Below are 10 point defects in crystals that contain nitrogen with their distance to the site's neighbours and change in volume per atom, all computed with r2SCAN using VASP.

| crystal | crystal structure | defect | mean distance to neighbours (Å) | change in volume (%) |
|---|---|---|---|---|
| TaBiSN2 | P-6m2 | Pb-doped, cell of 30 atoms | 2.5166 | 0.4 |
| ZrTiN2 | R-3m | Pb-doped, cell of 28 atoms | 2.4339 | 5.2 |
| W3Mo5N8 | P3m1 | 12.5% O | 2.2965 | 0.7 |
| AlN | wurtzite | Ge-doped, cell of 48 atoms | 2.2670 | 3.8 |
| Hf2Ti2AlN3 | P6_3/mmc | 8.33% Zr | 2.2662 | 0.2 |
| Zr5C2N3 | R-3m | 20% Hf | 2.2604 | -0.9 |
| Ti3Nb2CN4 | C2/m | 11.1% Hf | 2.1958 | 1.4 |
| Al2B3N5 | R3m | Pb-doped, cell of 40 atoms | 2.1282 | 3.7 |
| AlB3N4 | P-4m2 | 8.33% Hg | 2.0220 | 8.7 |
| Ge2SiN4 | P2_1/m | Ga-doped, cell of 28 atoms | 1.8867 | 1.0 |

The largest distance to the site's neighbours belongs to Pb-doped TaBiSN2, at 2.5166 Å, and the smallest distance to the site's neighbours to Ga-doped Ge2SiN4, at 1.8867 Å. A plot of change in volume per atom against distance to the site's neighbours for these crystals would show scatter rather than a trend.